Using PBE in FLEUR, we calculated the density of states near the Fermi level and net spin moment per atom of 7 crystals with the rock-salt structure, and the results are listed below. Before these calculations, the crystal structures were relaxed with PBEsol.

```
crystal,DOS within 0.2 eV of the Fermi level (states/eV per atom),net moment per atom (μB)
VSe,1.34,1.386
GdAs,0.10,3.491
MnO,0.50,2.304
GdP,0.10,3.490
MnTe,0.74,2.110
GdC,1.09,3.421
GdN,0.05,3.499
```

On the whole, density of states near the Fermi level and net spin moment per atom pull in opposite directions here: where the density of states near the Fermi level is higher, the net spin moment per atom is usually smaller. Counterexample: GdC, density of states near the Fermi level 1.09 states/eV per atom, net spin moment per atom 3.421 μB, against MnO, density of states near the Fermi level 0.50 states/eV per atom, net spin moment per atom 2.304 μB. The density of states near the Fermi level is higher for GdC, the net spin moment per atom larger. On average, the net spin moment per atom is 3.475 μB for the 4 crystals that contain gadolinium, and 1.933 μB for the others. In the series GdN 3.499 μB, GdP 3.490 μB, GdAs 3.491 μB, only one element changes, moving down its group, but the net spin moment per atom does not move in one direction all the way. The table spans net spin moment per atom values from 1.386 μB for VSe up to 3.499 μB for GdN.